Calculations with PW91 in SIESTA were carried out for 14 films with (010) faces. The table lists the resulting ionisation energy, minimum direct gap and electron affinity. All calculations used structures previously relaxed at the PBEsol level.

| crystal | crystal structure | film | ionisation energy (eV) | minimum direct gap (eV) | electron affinity (eV) |
|---|---|---|---|---|---|
| SiGeO4(010) | P2_1/c | 8.7 Å | 8.373 | 2.82 | 5.6 |
| V2O5(010) | Pmmn | 17.5 Å | 6.424 | 1.52 | 5.4 |
| GaInN2(010) | Cm | 6.7 Å | 5.455 | 1.04 | 4.5 |
| AlGaS3(010) | C2/m | 3.6 Å | 5.516 | 1.53 | 4.0 |
| Ca2Ge2Te3Se3(010) | Cm | 9.6 Å | 4.759 | 0.88 | 3.9 |
| RbHfAgTe3(010) | P2_1/m | 4.2 Å | 5.064 | 1.45 | 3.6 |
| Si2N2O(010) | Cmc2_1 | 8.3 Å | 6.570 | 3.10 | 3.5 |
| MgZnO2(010) | C2/m | 7.5 Å | 4.439 | 1.00 | 3.5 |
| Pb3Se2C3O7(010) | – | 8 Å, Se at the surface | 4.960 | 1.73 | 3.3 |
| Pb3C3S2O7(010) | – | 8 Å, S at the surface | 5.385 | 2.19 | 3.2 |
| RbKCu2O4(010) | Amm2 | 9.4 Å | 3.426 | 0.72 | 3.2 |
| PbCO3(010) | – | 8 Å, O at the surface | 6.614 | 3.52 | 3.1 |
| Ba2LaTaO6(010) | C2/m | 9.1 Å | 4.843 | 2.35 | 2.5 |
| Sc2TiSiO7(010) | Cm | 8.7 Å | 6.192 | 3.91 | 2.3 |

The ionisation energy was highest for SiGeO4(010) (8.373 eV) and lowest for RbKCu2O4(010) (3.426 eV). As a rule, where the minimum direct gap was larger, the ionisation energy was higher too. The trend did not hold for Ba2LaTaO6(010) compared with V2O5(010). Although Ba2LaTaO6(010) had the larger minimum direct gap (2.35 eV versus 1.52 eV), its ionisation energy (4.843 eV) was lower than that of V2O5(010) (6.424 eV). Another departure from the tendency was recorded for Pb3Se2C3O7(010) against GaInN2(010). Although Pb3Se2C3O7(010) had the larger minimum direct gap of the two (1.73 eV versus 1.04 eV), its ionisation energy was lower than that of GaInN2(010) (4.960 eV versus 5.455 eV). The mean ionisation energy was 7.045 eV among the 3 crystals that contain silicon and 5.171 eV among the rest.